Crystals of space group Amm2 that contain silicon, density, mean nearest-neighbour distance and formation energy from calculation

The density, mean nearest-neighbour distance and formation energy of 13 crystals of space group Amm2 that contain silicon were calculated with SevenNet-l3i5 in SevenNet and are tabulated below. Mean atomic mass is fixed by the formula and needs no calculation.

```
crystal,density (g/cm³),mean nearest-neighbour distance (Å),formation energy (eV/atom),mean atomic mass (u)
Mg14SiAs,2.1,2.97,0.0087,28
Mg14SiSb,2.3,3.08,0.0153,31
Mg14SiBi,2.6,3.09,0.0296,36
ZrTi3Si8,4.2,2.52,-0.5974,38
TiCoSi4,4.6,2.41,-0.3798,37
HfTiNb2Si8,5.8,2.53,-0.5350,53
HfTiSi4,6.1,2.54,-0.5933,56
ZrTaSi4,6.7,2.57,-0.5359,64
TiIrSi4,6.9,2.45,-0.4377,59
TaWSi3Ge,9.9,2.68,-0.2430,87
W2Si3Ge,10.3,2.64,-0.2460,87
Ni3PdPt2Si3,10.5,2.36,-0.5645,84
Pd4Pt2Si3,11.3,2.47,-0.7067,100
```

In most cases the mean atomic mass is higher where the density is higher. Ni3PdPt2Si3 departs from this: its density is higher than that of TaWSi3Ge (10.5 g/cm³ against 9.9 g/cm³), yet its mean atomic mass is lower (84 u against 87 u).

In TaWSi3Ge the volume per atom is 14.60 Å³, against 13.35 Å³ in Ni3PdPt2Si3. This difference makes TaWSi3Ge less dense than Ni3PdPt2Si3, even though its atoms are heavier. Mg14SiAs has the lowest density (2.1 g/cm³), and Pd4Pt2Si3 the highest (11.3 g/cm³). The density averages 2.3 g/cm³ among the 3 crystals that contain magnesium and 7.6 g/cm³ among the rest. In the series Mg14SiAs 2.1 g/cm³, Mg14SiSb 2.3 g/cm³, Mg14SiBi 2.6 g/cm³, where one element moves down a group of the periodic table, the density rises at each step.